Calculated volume per atom and band gap of crystals of space group Cm

This table holds calculated volume per atom and band gap for 14 crystals of space group Cm. The calculations were done in VASP 6.6.1 at the r2SCAN level. Unlike the other columns, the mean atomic mass is taken from the formula, not from the calculations.

```json
[
  {"crystal": "InAg2", "volume per atom (Å³)": 19.04, "band gap (eV)": 0.00, "mean atomic mass (u)": 110},
  {"crystal": "AlGa3AsP3", "volume per atom (Å³)": 20.88, "band gap (eV)": 1.75, "mean atomic mass (u)": 50},
  {"crystal": "Si4Ge3SnPbC3", "volume per atom (Å³)": 17.36, "band gap (eV)": 0.00, "mean atomic mass (u)": 58},
  {"crystal": "ZrSnSe2S2", "volume per atom (Å³)": 25.60, "band gap (eV)": 0.25, "mean atomic mass (u)": 72},
  {"crystal": "MgZn3Cd2O6", "volume per atom (Å³)": 13.24, "band gap (eV)": 0.96, "mean atomic mass (u)": 45},
  {"crystal": "TiV3O8", "volume per atom (Å³)": 11.45, "band gap (eV)": 0.00, "mean atomic mass (u)": 27},
  {"crystal": "YSc4Ga2N7", "volume per atom (Å³)": 11.66, "band gap (eV)": 1.05, "mean atomic mass (u)": 36},
  {"crystal": "InBN2", "volume per atom (Å³)": 11.35, "band gap (eV)": 0.34, "mean atomic mass (u)": 38},
  {"crystal": "ZrHfTi4N6", "volume per atom (Å³)": 10.39, "band gap (eV)": 0.00, "mean atomic mass (u)": 45},
  {"crystal": "Mg3ZnSe4", "volume per atom (Å³)": 25.32, "band gap (eV)": 2.72, "mean atomic mass (u)": 57},
  {"crystal": "Co2NiRuSi8", "volume per atom (Å³)": 13.17, "band gap (eV)": 0.00, "mean atomic mass (u)": 42},
  {"crystal": "Si10GeC", "volume per atom (Å³)": 18.49, "band gap (eV)": 0.00, "mean atomic mass (u)": 30},
  {"crystal": "TiNbO4", "volume per atom (Å³)": 12.69, "band gap (eV)": 0.00, "mean atomic mass (u)": 34},
  {"crystal": "TiSn3Te3SeS4", "volume per atom (Å³)": 27.11, "band gap (eV)": 0.00, "mean atomic mass (u)": 83}
]
```

In most cases, the crystals with a larger volume per atom are also those with a higher mean atomic mass. The tendency does not hold for Si10GeC and ZrHfTi4N6. With 18.49 Å³ against 10.39 Å³, Si10GeC has the larger volume per atom, but with 30 u against 45 u, its mean atomic mass is lower.